### Point defects in crystals that contain arsenic: calculated change in volume per atom and distance to the site's neighbours

Using PBE in GPAW 26.7.0, we calculate the change in volume per atom and distance to the site's neighbours for each of 12 point defects in crystals that contain arsenic. The table shows the values.

| crystal | crystal structure | defect | change in volume (%) | mean distance to neighbours (Å) |
|---|---|---|---|---|
| AlInSbAs | R3m | Sn-doped, cell of 28 atoms | 0.95 | 2.768 |
| Al4SbAsP2 | R3m | Te-doped, cell of 32 atoms | -0.13 | 2.705 |
| GaIn2As3 | I-4m2 | 25% Sn | 2.62 | 2.701 |
| In2AsP | P3m1 | 11.1% Ge | 0.51 | 2.620 |
| AlInAs2 | P-4m2 | Ge-doped, +3% biaxial strain in the (001) plane, cell of 32 atoms | 0.65 | 2.609 |
| GaInAs2 | P-4m2 | 6.25% Ge | 0.10 | 2.551 |
| PtAs2 | Pa-3 | 12.5% S | -0.22 | 2.507 |
| Ga3AlAs4 | Pm | 8.33% Zn | -0.30 | 2.469 |
| Al3Ga3SbAs5 | P3m1 | 16.7% Si | -0.17 | 2.451 |
| Al3Ga5As8 | P3m1 | Si-doped, cell of 48 atoms | 0.29 | 2.443 |
| AlGa5As6 | R3 | Si-doped, cell of 24 atoms | -0.20 | 2.440 |
| Ga4InAs5 | R3m | Be-doped, cell of 30 atoms | -2.74 | 2.319 |

GaIn2As3 with 25% Sn has the largest change in volume per atom in the table, 2.62 %, and Be-doped Ga4InAs5 has the smallest change in volume per atom, -2.74 %. Sorting the rows by distance to the site's neighbours shows that the change in volume per atom mostly grows along with it, so a larger distance to the site's neighbours tends to mean a larger change in volume per atom. Te-doped Al4SbAsP2 and Ge-doped AlInAs2 go against this tendency: Te-doped Al4SbAsP2 has the larger distance to the site's neighbours (2.705 Å against 2.609 Å), yet its change in volume per atom is smaller, -0.13 % against 0.65 %. The distance to the site's neighbours of Te-doped Al4SbAsP2 is 2.705 Å and that of GaIn2As3 with 25% Sn is 2.701 Å, almost the same, yet the change in volume per atom differs clearly, -0.13 % against 2.62 %.